This table gives the mean nearest-neighbour distance and density of 11 crystals that contain tungsten. The figures were calculated, using PET-OMAD-S within UPET. The column of mean atomic masses needs no calculation, since it comes straight from the formula.

| crystal | structure | mean nearest-neighbour distance (Å) | mean atomic mass (u) | density (g/cm³) |
|---|---|---|---|---|
| WSi2GeO8 | P3 | 1.6561 | 36.7 | 3.292 |
| WSeO6 | P4cc | 1.7258 | 44.9 | 5.889 |
| WS2 | P4_2/mnm | 2.3559 | 82.7 | 7.611 |
| AlWCO | P3m1 | 1.9065 | 59.7 | 8.619 |
| LiW6Se8 | R-3 | 2.5331 | 116.1 | 9.673 |
| WSiAs | P4/nmm | 2.5585 | 95.6 | 10.493 |
| VWC2 | Pmm2 | 2.1346 | 64.7 | 11.128 |
| HfTiWC3 | P3m1 | 2.1859 | 74.4 | 11.534 |
| WMo5 | P4/mmm | 2.7129 | 110.6 | 11.932 |
| CoWP | Pnma | 2.2349 | 91.2 | 12.749 |
| W5Ge3 | I4/mcm | 2.5536 | 142.1 | 15.757 |

As a general trend, a crystal with a larger mean nearest-neighbour distance tends to have a higher mean atomic mass too. One case running against this is WSiAs, whose mean nearest-neighbour distance (2.5585 Å) exceeds that of LiW6Se8 (2.5331 Å) while its mean atomic mass (95.6 u) is lower than that of LiW6Se8 (116.1 u). A word of caution: calculations like these cannot establish that every crystal listed can be made, and some exist only on paper.